Point defects in crystals that contain selenium, with calculated distance to the site's neighbours and change in volume per atom

The table below lists the distance to the site's neighbours and change in volume per atom of 21 point defects in crystals that contain selenium, all calculated with rev-vdW-DF2 in VASP.

| crystal | crystal structure | defect | mean distance to neighbours (Å) | change in volume (%) |
|---|---|---|---|---|
| TiMoTe2Se2 | P3m1 | P-doped, cell of 24 atoms | 2.397 | -0.677 |
| MoSeS | P-3m1 | Te-doped, cell of 36 atoms | 2.702 | 1.113 |
| WSe2 | P6_3/mmc | 12.5% Pt | 2.577 | 1.878 |
| GeSnSe2 | Pmc2_1 | 12.5% Sb, −0.5% biaxial strain in the (001) plane | 2.737 | -0.220 |
| GaIn3Se2S2 | Pm | 25% Br | 2.867 | 1.302 |
| Hf2TaSe6 | P-3m1 | Sb-doped, cell of 36 atoms | 2.835 | 0.537 |
| ZrMoTe2Se2 | P3m1 | As-doped, cell of 24 atoms | 2.620 | -0.477 |
| TiMo3Te6Se2 | P3m1 | 11.1% Sb | 3.023 | 2.949 |
| W4Te7Se | P3m1 | Fe-doped, cell of 36 atoms | 2.569 | -0.247 |
| Ta2Se | P4/nmm | 12.5% Sb | 3.040 | 1.944 |
| ZrSe3 | P2_1/m | 25% La | 3.016 | 6.115 |
| InSe | P6_3/mmc | 25% Co | 2.331 | -15.055 |
| Ga2TeSe | R3m | 14.3% Bi, −1.2% biaxial strain in the (0001) plane | 2.697 | -0.535 |
| GaIn3Se4 | P3m1 | 8.33% Si | 2.457 | -0.874 |
| MoTeSe | P-6m2 | 25% As, −0.75% biaxial strain in the (0001) plane | 2.565 | -1.415 |
| Pt2TeSeS2 | P3m1 | 12.5% Ga | 2.631 | 1.163 |
| Pb2SeS | P4mm | Sb-doped, cell of 32 atoms | 2.942 | -0.328 |
| Mo4Te7Se | P3m1 | 4.76% Sb | 2.738 | -1.105 |
| Mo4Se5S3 | P3m1 | W-doped, cell of 36 atoms | 2.479 | 0.065 |
| TaWMo2Se8 | P-6m2 | Bi-doped, cell of 36 atoms | 2.845 | 3.065 |
| PtSeS | P3m1 | 8.33% Sb | 2.659 | 0.369 |

- The changes in volume per atom and distances to the site's neighbours broadly follow each other: where the change in volume per atom is larger, the distance to the site's neighbours is mostly larger too.
- WSe2 with 12.5% Pt and Sb-doped Pb2SeS run counter to this tendency. WSe2 with 12.5% Pt has the larger change in volume per atom of the two, 1.878 % against -0.328 %, but a smaller distance to the site's neighbours, 2.577 Å against 2.942 Å.
- A further exception is W-doped Mo4Se5S3 compared with Mo4Te7Se with 4.76% Sb: the change in volume per atom of W-doped Mo4Se5S3 is larger (0.065 % against -1.105 %), yet its distance to the site's neighbours is smaller (2.479 Å against 2.738 Å).
- For the 3 entries that contain tantalum, the distance to the site's neighbours averages 2.907 Å. The corresponding mean for the other entries is 2.667 Å.
- The largest distance to the site's neighbours in the table belongs to Ta2Se with 12.5% Sb (3.040 Å), and the smallest to InSe with 25% Co (2.331 Å).